**Results for films that contain iron: maximum atomic spin moment and density of states near the Fermi level**

Using GPAW with LDA, we computed the maximum atomic spin moment and density of states near the Fermi level of 11 films that contain iron. The table gives the values. Structure relaxation had been done in advance, with PBE.

| crystal | crystal structure | film | max. spin moment of an atom (μB) | DOS within 0.2 eV of the Fermi level (states/eV per atom) |
|---|---|---|---|---|
| FeRu(110) | – | 8 Å, Ru at the surface | 2.38 | 1.4 |
| FeCo2(0001) | – | 12 Å, Co at the surface | 2.35 | 1.4 |
| FeCo(11-20) | R-3m | 6.3 Å | 2.80 | 1.3 |
| FeCo2Pt(110) | – | 8 Å, Pt at the surface | 2.67 | 1.2 |
| AlFe(110) | CsCl type | 10.2 Å | 1.76 | 1.1 |
| Ta5Fe4Ni6(110) | – | 11 Å, Fe at the surface | 1.81 | 0.9 |
| FeCo2Si(110) | Heusler | 6.0 Å | 2.75 | 0.9 |
| FeCoPt(0001) | – | 12 Å, Pt at the surface | 2.62 | 0.9 |
| KFeSe2(001) | C2/c | 7.8 Å | 2.16 | 0.8 |
| FeGe(10-10) | P6/mmm | 5.7 Å | 2.02 | 0.8 |
| FeCu3(110) | P4/mmm | 3.6 Å | 2.70 | 0.5 |

The maximum atomic spin moment hardly separated FeCo2Pt(110) (2.67 μB) from FeCu3(110) (2.70 μB). The density of states near the Fermi level did: 1.2 states/eV per atom for FeCo2Pt(110), 0.5 states/eV per atom for FeCu3(110). Sorting the crystals by maximum atomic spin moment did not bring the density of states near the Fermi level into any clear order.